# Table of films with (100) faces: surface energy and mean nearest-neighbour distance

This table covers 8 films with (100) faces. For each, the surface energy and mean nearest-neighbour distance were computed with PET-OMAD-S. UPET 0.3.1 was used.

| crystal | crystal structure | film | surface energy (J/m²) | mean nearest-neighbour distance (Å) |
|---|---|---|---|---|
| LaSbTe(100) | P4/nmm | 6.5 Å | 0.76 | 3.126 |
| Nb2Te3(100) | C2/m | 18.6 Å | 0.15 | 2.770 |
| Al4CuRh(100) | I422 | 9.1 Å | 1.67 | 2.485 |
| TiSi(100) | Pnma | 9.7 Å | 2.50 | 2.452 |
| Nb4CN2(100) | I4/mmm | 8.9 Å | 1.62 | 2.116 |
| TaNbC2(100) | C2/m | 6.3 Å | 3.36 | 2.113 |
| Ti2N(100) | rutile | 12.3 Å | 2.54 | 2.042 |
| Si5Ge2C3(100) | C2 | 15.3 Å | 1.85 | 2.014 |

The surface energy ranges from 0.15 J/m² for Nb2Te3(100) to 3.36 J/m² for TaNbC2(100). The surface energy and the mean nearest-neighbour distance tend to move in opposite directions. A higher surface energy is mostly found with a smaller mean nearest-neighbour distance. Against this tendency, the mean nearest-neighbour distance of TaNbC2(100) (2.113 Å) is larger than that of Si5Ge2C3(100) (2.014 Å), although TaNbC2(100) has a higher surface energy (3.36 J/m² against 1.85 J/m²).